Each row of the table is one of 10 crystals of two elements, and the columns give its maximum zone-centre phonon frequency without LO shift, mean nearest-neighbour distance and density. The numbers were calculated in MACE with MACE-MPA-0.

```
crystal             max. phonon at Γ, no LO shift (cm⁻¹)  mean nearest-neighbour distance (Å)  density (g/cm³)
PtRu (P4/mmm)                                     158.33                                2.743             16.8
Fe2Ni3 (I4/mmm)                                   249.44                                2.503              8.4
Co2Cu (I4/mmm)                                    221.79                                2.461              8.9
TaIr3 (Cu3Au type)                                167.20                                2.775             20.8
ZrSe (NiAs type)                                  226.48                                2.754              7.0
Ga2Te5 (I4/m)                                     205.18                                2.741              5.6
Fe5Ni (R-3m)                                      231.78                                2.366              6.8
ReW3 (Immm)                                       186.53                                2.724             19.5
InCu3 (Cu3Au type)                                190.85                                2.732              8.8
TiSn (P6_3/mmc)                                   238.87                                2.729              5.2
```

Across the table, a higher maximum zone-centre phonon frequency without LO shift tends to go with a lower density. Fe2Ni3 and Ga2Te5 are an example where the tendency fails: the maximum zone-centre phonon frequency without LO shift of Fe2Ni3 is higher (249.44 cm⁻¹ against 205.18 cm⁻¹), and still its density, 8.4 g/cm³, is higher than the 5.6 g/cm³ found for Ga2Te5. Of the crystals listed, Fe2Ni3 has the highest maximum zone-centre phonon frequency without LO shift (249.44 cm⁻¹) and PtRu the lowest (158.33 cm⁻¹).